The table lists the minimum direct gaps of 7 crystals of space group C2, which we calculate with MS2 in GPAW. Before these calculations, PBE relaxes all crystal structures. The mean atomic mass does not come from the calculations: it follows from the formula.

| crystal | minimum direct gap (eV) | mean atomic mass (u) |
|---|---|---|
| In2AsP | 0.28 | 83.88 |
| TiWBi2O8 | 2.19 | 64.80 |
| Ga2AsP | 1.35 | 61.34 |
| TiMoBi2O8 | 1.92 | 57.48 |
| Al2AsP | 1.87 | 39.96 |
| Li2TaNbO6 | 4.21 | 38.37 |
| TiGe2O6 | 4.43 | 32.12 |

Sorting the rows by mean atomic mass shows that the minimum direct gap mostly drops along the way, so a higher mean atomic mass tends to mean a smaller minimum direct gap. TiWBi2O8 and Al2AsP go against this tendency: TiWBi2O8 has the higher mean atomic mass (64.80 u against 39.96 u), yet its minimum direct gap is larger, 2.19 eV against 1.87 eV. Among the crystals that contain oxygen, 4 in all, the mean minimum direct gap is 3.19 eV. For the rest it is 1.17 eV. Down the group, the minimum direct gap drops step by step: Al2AsP 1.87 eV, Ga2AsP 1.35 eV, In2AsP 0.28 eV.

Calculations of this kind do not show whether all of these crystals can be made, and some exist only on paper.